Crystals of space group Immm and their calculated formation energy, volume per atom and density of states near the Fermi level

For 12 crystals of space group Immm, the formation energy, volume per atom and density of states near the Fermi level listed in the table are results of calculations carried out with SIESTA 5.4.2 at the vdW-DF-cx level.

| crystal | formation energy (eV/atom) | volume per atom (Å³) | DOS within 0.2 eV of the Fermi level (states/eV per atom) |
|---|---|---|---|
| Ti2NbN3 | -1.9563 | 9.866 | 0.422 |
| Hf2NbN3 | -1.9312 | 11.273 | 0.308 |
| Hf3BN2 | -1.7302 | 12.275 | 0.234 |
| Hf3GaN2 | -1.2677 | 14.232 | 0.286 |
| Hf3AlN2 | -1.1046 | 14.677 | 0.301 |
| NbCr2N3 | -1.0167 | 9.354 | 0.330 |
| Ag3SF2 | -0.7922 | 15.756 | 0.331 |
| TiVSi2 | -0.4719 | 13.699 | 0.608 |
| ZrVSi2 | -0.4017 | 15.553 | 0.559 |
| Ag3SCl2 | -0.3973 | 19.678 | 0.434 |
| NbVSi2 | -0.3385 | 14.323 | 0.629 |
| PtGe2Te3 | -0.0743 | 24.339 | 0.401 |

Of the crystals in the table, PtGe2Te3 has the largest volume per atom, at 24.339 Å³, while NbCr2N3 has the smallest, at 9.354 Å³. The data suggest that the volume per atom is generally larger in crystals whose formation energy is higher. A counterexample is provided by NbCr2N3, whose formation energy is higher than that of Hf3BN2 (-1.0167 eV/atom against -1.7302 eV/atom) while its volume per atom is smaller (9.354 Å³ against 12.275 Å³). No monotonic trend in the volume per atom appears along Hf3BN2 12.275 Å³, Hf3AlN2 14.677 Å³, Hf3GaN2 14.232 Å³, a series in which only one element moves down its group.